## The change in volume per atom, distance to the site's neighbours and maximum gap near the Fermi level of point defects in crystals that contain oxygen

The table below lists the change in volume per atom, distance to the site's neighbours and maximum gap near the Fermi level of 14 point defects in crystals that contain oxygen. All values were calculated with PBE in Quantum ESPRESSO 7.5.

| crystal | crystal structure | defect | change in volume (%) | mean distance to neighbours (Å) | max. gap near the Fermi level (eV) |
|---|---|---|---|---|---|
| Zr3GeO8 | I-42m | 16.7% V | -1.7 | 1.856 | 2.0 |
| MgSiO3 | Imm2 | Ge-doped, cell of 30 atoms | 2.3 | 1.900 | 4.0 |
| LuBi2ClO4 | P4/mmm | 25% Ti | -3.3 | 1.947 | 1.6 |
| ZnGa2O4 | spinel | Al-doped, cell of 28 atoms | -1.2 | 1.949 | 2.5 |
| TaNbO5 | Pmm2 | Hf-doped, cell of 28 atoms | 1.2 | 2.064 | 1.8 |
| BaTiO3 | Amm2 | F-doped, cell of 30 atoms | -1.7 | 2.168 | 2.1 |
| ZnSnO3 | R32 | 25% Ag | 3.2 | 2.235 | 0.4 |
| LiCoO2 | R-3m | Cl-doped, cell of 28 atoms | 5.4 | 2.259 | 0.7 |
| LiNbO3 | R-3 | Na-doped, cell of 40 atoms | 2.2 | 2.334 | 4.0 |
| Ba2LaNbO6 | C2/m | 8.33% F | 1.3 | 2.350 | 3.3 |
| MgZnO2 | P3m1 | P-doped, cell of 36 atoms | 4.1 | 2.364 | 0.7 |
| BaO2 | I4/mmm | 10% Cl | 13.0 | 2.493 | 2.1 |
| ZrO2 | P2_1/c | S-doped, cell of 24 atoms | 4.4 | 2.584 | 3.2 |
| CaSnO3 | cubic perovskite | K-doped, cell of 40 atoms | 0.6 | 3.010 | 1.3 |

For this set of crystals, there is no clear link between the distance to the site's neighbours and the maximum gap near the Fermi level.